**Crystals of space group Cm: formation energy and mean nearest-neighbour distance**

Here you will find 18 crystals of space group Cm with their formation energy and mean nearest-neighbour distance, each value calculated using PBEsol as implemented in VASP 6.6.1.

| crystal | formation energy (eV/atom) | mean nearest-neighbour distance (Å) |
|---|---|---|
| LaY2Sc3O9 | −3.544 | 2.12 |
| GaIn3Sb3As | −0.104 | 2.65 |
| TiCu4GeSe3S3 | −0.478 | 2.28 |
| TaNbSi2Ge2 | −0.416 | 2.69 |
| CuAgGeS3 | −0.291 | 2.27 |
| Hg4Pb4SeS7 | −0.238 | 2.62 |
| GaInAsN | −0.044 | 2.14 |
| Si4Ge5Sn | 0.039 | 2.41 |
| Co4Ni2PtIrSi8 | −0.662 | 2.28 |
| In4As2PN | −0.021 | 2.38 |
| Al5Ni2Pt2Ir | −0.774 | 2.49 |
| Be3Cd4Te6Se | −0.356 | 2.51 |
| SnPbBiSbCl2O4 | −1.353 | 2.40 |
| Sn4Te3S5 | −0.280 | 2.67 |
| MgZn2HgO4 | −1.444 | 2.00 |
| In4Br2N3Cl | −0.120 | 2.25 |
| Si3Ge3Sn2 | 0.068 | 2.43 |
| Ag2HgSnSe2S2 | −0.218 | 2.50 |

Of all entries, Si3Ge3Sn2 has the highest formation energy (0.068 eV/atom) and LaY2Sc3O9 has the lowest formation energy (−3.544 eV/atom). If you sort the entries by mean nearest-neighbour distance, the formation energy does not follow any clear pattern. A similar mean nearest-neighbour distance does not guarantee a similar formation energy. Compare LaY2Sc3O9 (2.12 Å, −3.544 eV/atom) with GaInAsN (2.14 Å, −0.044 eV/atom). Among these crystals, 3 contain oxygen. Their mean formation energy is −2.114 eV/atom, while the rest have a mean formation energy of −0.260 eV/atom.